## Calculated maximum atomic spin moment and maximum gap near the Fermi level of point defects in crystals that contain oxygen

For 7 point defects in crystals that contain oxygen, the maximum atomic spin moment and maximum gap near the Fermi level were calculated with TPSS in Quantum ESPRESSO and are given in the table. Before these calculations, the structures were relaxed with PBEsol.

\begin{tabular}{lrrrr}
\hline
crystal & crystal structure & defect & max. spin moment of an atom (μB) & max. gap near the Fermi level (eV) \\
\hline
BeO & P4\_2/mnm & 12.5\% N & 0.47 & 4.8 \\
MgZnSiO4 & Imma & Zn vacancy, cell of 27 atoms & 0.19 & 3.7 \\
CsIO3 & R3m & 25\% Si, −1.6\% biaxial strain in the (0001) plane & 0.13 & 3.4 \\
MgZnAl4O8 & F-43m & 12.5\% N & 0.55 & 3.2 \\
VBO4 & I-4 & F-doped, cell of 24 atoms & 0.67 & 2.4 \\
Sr2ZrTiO6 & I4/m & 16.7\% N & 0.58 & 1.4 \\
Ta2O5 & Cmmm & 20\% N & 0.69 & 0.4 \\
\hline
\end{tabular}

- The values of maximum gap near the Fermi level span from 4.8 eV for BeO with 12.5% N down to 0.4 eV for Ta2O5 with 20% N.
- Crystals with a larger maximum atomic spin moment tend to have a smaller maximum gap near the Fermi level.
- The tendency does not hold for BeO with 12.5% N and CsIO3 with 25% Si. Although BeO with 12.5% N has a larger maximum atomic spin moment, 0.47 μB against 0.13 μB, its maximum gap near the Fermi level of 4.8 eV is larger than the 3.4 eV of CsIO3 with 25% Si.